## Worked example: Young's modulus, elastic constant C11 and elastic constant C12 of crystals of space group Pm-3m

This exercise uses 8 crystals of space group Pm-3m. Their Young's modulus, elastic constant C11 and elastic constant C12 come from calculations with SevenNet-l3i5 in SevenNet 0.13.0. Note the mean atomic mass column. It is taken from the formula, not from the calculations.

```
crystal,mean atomic mass (u),Young's modulus (GPa),C11 (GPa),C12 (GPa)
Mg3ZnS4,33.3,102.2,119.6,53.3
ZnSn3O4,60.7,63.0,174.0,117.4
TiIn3N4,56.0,202.6,306.5,137.1
Ti4C3N,30.2,408.8,493.8,125.1
Ti3NbN4,36.6,323.1,533.0,184.4
As,74.9,111.2,223.7,12.3
Sr3MgO,60.6,44.0,50.7,21.3
W3SnC,136.4,152.9,340.0,172.8
```

The elastic constant C11 ranges from 50.7 GPa for Sr3MgO to 533.0 GPa for Ti3NbN4. Sort the crystals by Young's modulus. The elastic constant C11 then mostly grows as well. So a higher Young's modulus tends to mean a higher elastic constant C11.

The trend has exceptions. One is Mg3ZnS4. Its Young's modulus is 102.2 GPa, above the 63.0 GPa of ZnSn3O4. But its elastic constant C11, 119.6 GPa, is lower than the 174.0 GPa of ZnSn3O4. The mean elastic constant C11 is 444.4 GPa for the 3 crystals that contain titanium. For the others it is 181.6 GPa.